Outward shift of the neighbours, gap between filled and empty levels, defect formation energy and maximum shift of a host atom for a set of point defects in crystals that contain nitrogen

The table lists the outward shift of the neighbours, gap between filled and empty levels, defect formation energy and maximum shift of a host atom of 9 point defects in crystals that contain nitrogen. All values were calculated with HSE06 in the unnamed code.

```
crystal,crystal structure,defect,mean outward shift of neighbours (Å),gap between filled and empty levels (eV),defect formation energy (eV),max. shift of a host atom (Å)
SiGe4SnN8,I-4,"Ge vacancy, cell of 27 atoms",0.084,1.466,8.3,0.23
Y2CN2O2,P6_3/mmc,"C vacancy, cell of 41 atoms",-0.586,2.302,3.6,0.59
LiH3C3N3ClO3,R3m,"H vacancy, cell of 27 atoms",-0.401,2.555,3.1,0.41
HC2N3,Cmc2_1,"H vacancy, cell of 47 atoms",0.078,2.318,2.4,0.15
AlGa6P4N3,R3m,"P vacancy (site 1 of 4), cell of 41 atoms",-0.178,0.000,2.3,0.31
PdN2O6,–,"N vacancy, sheet, cell of 35 atoms",-0.372,3.061,2.1,1.18
BaCuN,C2/c,"N vacancy (site 2 of 2), cell of 35 atoms",-0.033,0.000,1.8,0.15
SrN6,Fddd,"N vacancy (2-fold site), cell of 55 atoms",-0.587,1.364,0.5,0.59
ZnN6,C2,"N vacancy (site 8 of 8), cell of 41 atoms",-0.432,2.450,0.3,1.20
```

Crystals with a larger maximum shift of a host atom mostly have a smaller outward shift of the neighbours. Compare the N vacancy in ZnN6 and the N vacancy in SrN6. The maximum shift of a host atom is 1.20 Å for the N vacancy in ZnN6 and 0.59 Å for the N vacancy in SrN6. The outward shift of the neighbours of the N vacancy in ZnN6, -0.432 Å, is nevertheless larger than that of the N vacancy in SrN6, -0.587 Å. We consider neutral defects only. The energies assume that atoms are exchanged with the pure elements.